Calculated density, density of states near the Fermi level and elastic constant C33 of crystals that contain ruthenium

Here we look at 9 crystals that contain ruthenium. For each one, the density, density of states near the Fermi level and elastic constant C33 were calculated with PBEsol, using the unnamed plane-wave code.

```
crystal,structure,density (g/cm³),DOS within 0.2 eV of the Fermi level (states/eV per atom),C33 (GPa)
Ti2Al5Ru,P4/mmm,4.56,0.848,177
Ti2RuSi2,P4/mbm,5.88,0.646,229
AlCuRu,I4mm,8.26,0.980,230
Ru3Si2,P-3m1,8.70,1.033,337
Al3NiPtRu,P4mm,9.23,0.296,352
Al3NiIrRu,P3m1,9.37,0.449,395
CoRuMo2,P4/mmm,10.87,0.931,435
TaAlNiRu,P4mm,11.09,0.840,252
HfRuN,P3m1,12.37,0.673,375
```

There is a tendency here: the higher the density, the higher the elastic constant C33. It does not hold for every pair. Compared with Al3NiPtRu, TaAlNiRu has the higher density (11.09 g/cm³ against 9.23 g/cm³), yet its elastic constant C33 of 252 GPa is lower than the 352 GPa of Al3NiPtRu. We see this again for HfRuN and CoRuMo2. Here HfRuN has the higher density, 12.37 g/cm³ compared with 10.87 g/cm³ for CoRuMo2. Even so, its elastic constant C33 is lower, at 375 GPa as opposed to 435 GPa. The highest elastic constant C33 in this table is that of CoRuMo2, 435 GPa, while the lowest is that of Ti2Al5Ru, 177 GPa.

Calculations of this kind do not tell us whether all of these crystals can actually be made, and some exist only on paper.